### Maximum atomic spin moment and density of states near the Fermi level of crystals that contain platinum

The table below lists the maximum atomic spin moment and density of states near the Fermi level of 10 crystals that contain platinum, as calculated with LAK in VASP 6.6.1. These calculations start from structures that had already been relaxed with PBEsol.

| crystal | structure | max. spin moment of an atom (μB) | DOS within 0.2 eV of the Fermi level (states/eV per atom) |
|---|---|---|---|
| TiPt4Mo | F-43m | 1.8 | 0.54 |
| Mn2Ni5Pt | P4/mmm | 3.7 | 0.39 |
| Co3Ni2Pt3 | Pmm2 | 2.2 | 0.82 |
| Fe2Co3Pt3 | P-4m2 | 3.3 | 0.51 |
| MnNi3Pt2 | P4/mmm | 3.7 | 0.60 |
| MnFePt6 | P4/mmm | 4.0 | 0.45 |
| MnCo3Pt2 | P4/mmm | 3.1 | 0.70 |
| MnFeNi3Pt3 | Pmm2 | 3.9 | 0.35 |
| FeNiPdPt | Pmmm | 3.5 | 0.53 |
| Mn2Co5Pt | P4/mmm | 3.3 | 0.67 |

The density of states near the Fermi level ranges from 0.35 states/eV per atom for MnFeNi3Pt3 to 0.82 states/eV per atom for Co3Ni2Pt3. A larger maximum atomic spin moment is, for the most part, accompanied by a lower density of states near the Fermi level. One departure concerns MnNi3Pt2 and Fe2Co3Pt3. With a maximum atomic spin moment of 3.7 μB, MnNi3Pt2 exceeds Fe2Co3Pt3 (3.3 μB), while its density of states near the Fermi level, at 0.60 states/eV per atom, is higher than that of Fe2Co3Pt3, at 0.51 states/eV per atom.